We report the maximum zone-centre phonon frequency without LO shift, minimum optical phonon frequency and lattice parameter a of 10 crystals of the NiAs type, calculated at the vdW-DF-C09 level with SIESTA 5.4.2. The mean atomic mass is not a calculated quantity but follows directly from the chemical formula.

| crystal | max. phonon at Γ, no LO shift (cm⁻¹) | min. optical phonon at Γ (cm⁻¹) | a (Å) | mean atomic mass (u) |
|---|---|---|---|---|
| TiSi | 441 | 175.48 | 2.865 | 38 |
| TiS | 359 | 249.52 | 3.224 | 40 |
| SiGe | 244 | 130.88 | 3.753 | 50 |
| TiGe | 326 | 168.94 | 3.563 | 60 |
| TiSe | 270 | 175.11 | 3.410 | 63 |
| CoSe | 232 | 100.05 | 3.597 | 69 |
| TiSn | 267 | 121.25 | 3.870 | 83 |
| CaTe | 263 | 91.74 | 4.385 | 84 |
| MnTe | 187 | 130.55 | 4.187 | 91 |
| NiTe | 208 | 75.69 | 3.992 | 93 |

On the whole, the data show an inverse tendency, with a lower maximum zone-centre phonon frequency without LO shift mostly found alongside a higher mean atomic mass. Comparing TiSe with SiGe illustrates a departure from the trend. With a mean atomic mass of 63 u against 50 u, TiSe might be expected to follow the pattern, yet its maximum zone-centre phonon frequency without LO shift of 270 cm⁻¹ is higher than the 244 cm⁻¹ found for SiGe. TiSi shows the highest maximum zone-centre phonon frequency without LO shift of the set (441 cm⁻¹). At the other end lies MnTe, with 187 cm⁻¹. A mean maximum zone-centre phonon frequency without LO shift of 333 cm⁻¹ is obtained for the 5 crystals that contain titanium, as opposed to 227 cm⁻¹ for the rest of the set.